**Mean nearest-neighbour distance and surface energy of films with (110) faces that contain gold**

Take 16 films with (110) faces that contain gold. Their mean nearest-neighbour distance and surface energy, as listed below, were obtained from MACE-MPA-0 calculations in MACE.

```
crystal        crystal structure    film  mean nearest-neighbour distance (Å)  surface energy (J/m²)
Nb8Au(110)                I4/mmm  13.7 Å                               2.8277                   2.30
Sc3AuRu2(110)             P4/mmm   9.2 Å                               2.7151                   1.51
AuPd(110)              CsCl type  13.7 Å                               2.7998                   1.08
AuW(110)               CsCl type   4.5 Å                               2.7185                   0.99
CrAu4(110)                  I4/m  13.8 Å                               2.8286                   0.97
ZrMnInAu(110)               P4mm   7.4 Å                               2.8213                   0.95
YAuPb(110)          half-Heusler  11.9 Å                               2.9247                   0.85
AgAu(110)                 P4/mmm   8.2 Å                               2.9102                   0.83
AlCu2Au(110)                Pmmm   8.8 Å                               2.6009                   0.83
Au(110)                      bcc   7.0 Å                               2.8706                   0.74
ZnAu(110)              CsCl type   9.0 Å                               2.7475                   0.63
AlGaAu(110)                 P4mm   6.5 Å                               2.6544                   0.60
Mg2CdAu(110)             Heusler   4.7 Å                               2.8666                   0.58
Li3Au(110)                 Fm-3m  13.2 Å                               2.6918                   0.51
In4Au(110)                  Ccce  11.4 Å                               2.8330                   0.47
RbAu(110)              CsCl type  14.8 Å                               3.5591                   0.17
```

Does the surface energy follow the mean nearest-neighbour distance? In this table, not in any clear way. Nb8Au(110) and CrAu4(110) almost match in mean nearest-neighbour distance: 2.8277 Å against 2.8286 Å. In surface energy they differ clearly: 2.30 J/m² against 0.97 J/m². In the table, RbAu(110) has the largest mean nearest-neighbour distance. That value is 3.5591 Å. At the other end sits AlCu2Au(110), with 2.6009 Å.